The table below lists the lattice parameter c and volume per atom of 7 crystals of space group Immm that contain germanium, all calculated with PBE in GPAW 26.7.0.

```
crystal     c (Å)  volume per atom (Å³)
Si2GeSnO8  6.3815                   9.6
Ti3GeO8    6.5204                  10.5
Ge3SnO8    6.5220                  10.5
HfGe3O8    6.5805                  10.6
GeSn3O8    6.7166                  11.8
HfMoGe2    8.0678                  17.3
ZrHfGe2S8  8.5654                  21.6
```

No crystal here has a lattice parameter c above that of ZrHfGe2S8, 8.5654 Å, and none falls below that of Si2GeSnO8, 6.3815 Å. Where the lattice parameter c is larger, the volume per atom tends to be larger too. Split the table in two: 3 crystals contain hafnium and average a lattice parameter c of 7.7379 Å, and the remaining ones average 6.5351 Å.